Results on surface energy, ionisation energy, electron affinity and minimum direct gap for films that contain calcium

For 19 films that contain calcium, the surface energy, ionisation energy, electron affinity and minimum direct gap have been calculated with PBE, using Quantum ESPRESSO. The results are collected in the table below.

```
crystal          crystal structure    film  surface energy (J/m²)  ionisation energy (eV)  electron affinity (eV)  minimum direct gap (eV)
SrCa2F6(110)                  Immm  13.0 Å                   0.34                    7.86                    1.38                    6.506
CaCl2(010)                    Pnnm   6.5 Å                   0.23                    7.80                    2.50                    5.379
CaSO4(110)                   F-43m   6.0 Å                   0.18                    7.40                    2.31                    5.096
CaV2O6(010)                   C2/m   7.3 Å                   0.40                    7.22                    4.30                    2.926
BaCa2F6(010)                  Immm   5.8 Å                   0.69                    7.06                    1.99                    5.172
CaSeO3(110)                   Pnma   7.8 Å                   0.41                    6.07                    1.97                    4.174
SrCaBr4(11-20)                R-3m  10.4 Å                   0.16                    5.97                    2.24                    3.727
CaMg2Sn2S5(100)             I4/mmm   4.0 Å                   0.27                    5.14                    2.98                    2.230
Ca3Se2S(11-20)               P-6m2   8.2 Å                   0.68                    4.87                    2.53                    2.336
CaHF(110)             half-Heusler   9.7 Å                   0.54                    4.82                    1.02                    4.172
CaPbB4C4(100)                 I422  10.8 Å                   1.88                    4.65                    4.03                    0.979
CaAl2Si2(11-20)              P-3m1   4.2 Å                   0.85                    4.40                    3.65                    0.900
CaCN2(11-20)                  R-3m   9.3 Å                   0.62                    4.35                    1.59                    3.071
CaMg2Sb2(0001)               P-3m1   7.6 Å                   0.51                    4.04                    2.56                    1.570
CaSe(110)                rock salt   6.3 Å                   0.85                    4.01                    2.83                    1.185
CaO(001)                 rock salt   4.8 Å                   0.63                    3.93                    1.34                    2.593
CaBe2CS(11-20)                P3m1   3.4 Å                   0.54                    2.86                    1.75                    1.114
Ca2NCl(11-20)                P-3m1   3.6 Å                   0.55                    2.73                    1.90                    0.831
Ca2HN(11-20)                 P-3m1   7.0 Å                   0.89                    2.38                    1.60                    0.891
```

Crystals with a higher ionisation energy tend to have a larger minimum direct gap as well, although the relation is not strict. One departure from the trend concerns CaPbB4C4(100) and CaO(001). With an ionisation energy of 4.65 eV, CaPbB4C4(100) lies above CaO(001) at 3.93 eV, but its minimum direct gap, 0.979 eV, is smaller than that of CaO(001), 2.593 eV.

Likewise, CaMg2Sn2S5(100) has a higher ionisation energy than CaCN2(11-20) (5.14 eV and 4.35 eV, respectively), while the minimum direct gap of CaMg2Sn2S5(100), 2.230 eV, is smaller than the value of 3.071 eV found for CaCN2(11-20). Among all entries, the minimum direct gap is largest for SrCa2F6(110), with 6.506 eV, and smallest for Ca2NCl(11-20), with 0.831 eV.